## Minimum direct gaps for crystals that contain rubidium, as calculated

Calculations with PBE0 in Quantum ESPRESSO give the minimum direct gaps for the 9 crystals that contain rubidium in the table below. Before these calculations, the structures were relaxed with a different method, r2SCAN. Unlike the other columns, the mean atomic mass needs no calculation of this kind, since the formula alone fixes it.

```
crystal           structure  mean atomic mass (u)  minimum direct gap (eV)
RbLiH2               P4/mmm                  23.6                    3.619
RbNaH2               P4/mmm                  27.6                    3.734
RbKH2                P4/mmm                  31.6                    4.573
CsRb2ScF6              I4/m                  46.3                    9.052
RbF               rock salt                  52.2                    8.493
CsRbH2               P4/mmm                  55.1                    3.782
RbCdBr3    cubic perovskite                  87.5                    2.902
RbCdBr3              P6_3mc                  87.5                    4.490
RbCdBr3            P6_3/mmc                  87.5                    4.489
```

If we sort the crystals by minimum direct gap, their mean atomic mass follows no clear pattern.